Net spin moment per atom and formation energy across crystals that contain germanium

Below are 10 crystals that contain germanium with their net spin moment per atom and formation energy, all computed at the PBE+U level using VASP.

```
crystal	net moment per atom (μB)	formation energy (eV/atom)
GdAg6Ge4 (Amm2)	0.000	-0.02
GdGaRu6Ge5 (P6mm)	0.532	-0.26
Gd2Co3OsGe4 (P-4m2)	1.333	-0.53
Eu2Pd2Ge (Fdd2)	2.823	-0.73
GdPt2Ge (Pnma)	1.787	-0.98
EuCu2GeS4 (P3_121)	0.875	-1.04
FePtGe2O6 (Cmmm)	0.000	-1.65
SrFe3Ge4O12 (C2)	0.200	-2.10
Li2FeGe2O6 (Fdd2)	0.364	-2.14
Li5CrGe2O8 (C2)	0.187	-2.25
```

In this set, the formation energy is highest for GdAg6Ge4 (-0.02 eV/atom) and lowest for Li5CrGe2O8 (-2.25 eV/atom). In this table, formation energy and net spin moment per atom show no clear relation. For the 4 crystals that contain oxygen, the mean formation energy is -2.04 eV/atom, compared with -0.59 eV/atom for all other entries.